The table listed the band gap and lattice parameter a of 16 crystals of space group I-4m2 that contain selenium, calculated with PBE in the unnamed plane-wave code. The calculations did not settle whether each of these crystals can be made. Some of them exist only on paper.

```
crystal    band gap (eV)   a (Å)
Mg2ZnSe2S          2.047  4.1081
BeCd2Se2S          1.182  4.0071
Cd2PbSe2S          1.053  4.4329
Zn5TeSe4           0.911  4.1252
ZnPb2Se2S          0.826  4.3907
ZnCd2Se2S          0.765  4.1948
RbMg2AsSe          0.549  4.7280
Cd5TeSe4           0.371  4.4531
RbCa2AsSe          0.330  5.0010
GaGeBiSe4          0.000  5.7193
GeBiSbSe4          0.000  5.8069
RbHg2AsSe          0.000  4.8081
ScGaGeSe4          0.000  5.4585
Hg5TeSe4           0.000  4.5016
RbCd2AsSe          0.000  4.7720
GaInGeSe4          0.000  5.6178
```

The table showed a tendency for crystals of larger band gap to have a smaller lattice parameter a. Compared with Hg5TeSe4, RbCa2AsSe had a larger band gap, 0.330 eV against 0.000 eV, but a larger lattice parameter a, 5.0010 Å against 4.5016 Å, contrary to the tendency.